## Crystals of space group Cmcm: formation energy and volume per atom

Here are the formation energy and volume per atom of 16 crystals of space group Cmcm, as obtained from PBE calculations with VASP.

\begin{tabular}{lrr}
\hline
crystal & formation energy (eV/atom) & volume per atom (Å³) \\
\hline
Cr3Co3IrC7 & 0.597 & 9.6 \\
InCu2N & 0.401 & 17.7 \\
K9Fe2Sn2 & 0.306 & 44.4 \\
MnCr3Co2C4 & 0.305 & 8.8 \\
Ho9V4B & 0.159 & 23.9 \\
NdTmMn5Sn & 0.070 & 18.7 \\
Mg5Fe2Ge5 & -0.127 & 18.2 \\
V2Al4Au & -0.168 & 15.3 \\
Ba2MgFe4Sn4 & -0.174 & 24.2 \\
TbAl2In2Fe & -0.328 & 19.9 \\
Sm2InCo2Sn3 & -0.434 & 22.2 \\
SrCoNi4As3 & -0.488 & 15.2 \\
Ca2Sm2Ni4Si3 & -0.594 & 18.8 \\
Ho3Fe2Si3 & -0.675 & 18.0 \\
Ho3Co2Si3 & -0.755 & 17.9 \\
Ca3VN3 & -1.081 & 16.1 \\
\hline
\end{tabular}

Sorting by volume per atom does not put the formation energy in any recognizable order. Averaged over the 4 entries that contain tin, the volume per atom is 27.4 Å³. The remaining crystals average 16.6 Å³. Compare InCu2N and Ho3Fe2Si3: almost equal in volume per atom (17.7 Å³ vs. 18.0 Å³), yet the formation energy differs clearly (0.401 eV/atom vs. −0.675 eV/atom).